The table lists the calculated distance to the site's neighbours, density of states near the Fermi level and change in volume per atom of 12 point defects in crystals that contain germanium, obtained at the PBEsol level with GPAW.

| crystal | crystal structure | defect | mean distance to neighbours (Å) | DOS within 0.4 eV of the Fermi level (states/eV per atom) | change in volume (%) |
|---|---|---|---|---|---|
| Si3Ge2C | P3m1 | 12.5% P | 2.2913 | 0.185 | -1.8 |
| Ge3Sn | R3m | 25% In | 2.5764 | 0.174 | -0.5 |
| MoSiGe | I4mm | Re-doped, cell of 27 atoms | 2.6560 | 0.191 | -0.2 |
| Mo3Ge | Pm-3n | 8.33% W | 2.8523 | 0.488 | 0.2 |
| Si7Ge | R3 | As-doped, −1.5% biaxial strain in the (0001) plane, cell of 32 atoms | 2.4350 | 0.196 | 0.2 |
| Ge7C | P-3m1 | 25% B | 2.2148 | 0.153 | 0.4 |
| Ti3MoSi3Ge | Pmm2 | 8.33% Ga, −2.4% biaxial strain in the (001) plane | 2.7552 | 0.639 | 0.5 |
| Si2Ge3Pb | Imm2 | 16.7% As | 2.5872 | 0.250 | 0.5 |
| CaGaGe | P6_3/mmc | Al-doped, cell of 36 atoms | 2.5106 | 0.206 | 0.6 |
| WSiGe | P4/mmm | 25% Zn | 2.6732 | 0.321 | 0.9 |
| BaGe5 | Imma | 10% As | 2.6514 | 0.324 | 1.1 |
| Ge7SnC4 | P3m1 | 25% P | 2.3954 | 0.279 | 11.0 |

Crystals with a higher density of states near the Fermi level mostly had a larger distance to the site's neighbours as well. A counterexample came from Ge7SnC4 with 25% P and Re-doped MoSiGe: with 0.279 states/eV per atom the density of states near the Fermi level of Ge7SnC4 with 25% P was higher than the 0.191 states/eV per atom of Re-doped MoSiGe, but its distance to the site's neighbours of 2.3954 Å was smaller than 2.6560 Å. The distance to the site's neighbours ranged from 2.2148 Å for Ge7C with 25% B to 2.8523 Å for Mo3Ge with 8.33% W. Among the 3 crystals that contain carbon, the distance to the site's neighbours averaged 2.3005 Å, against 2.6330 Å among the rest.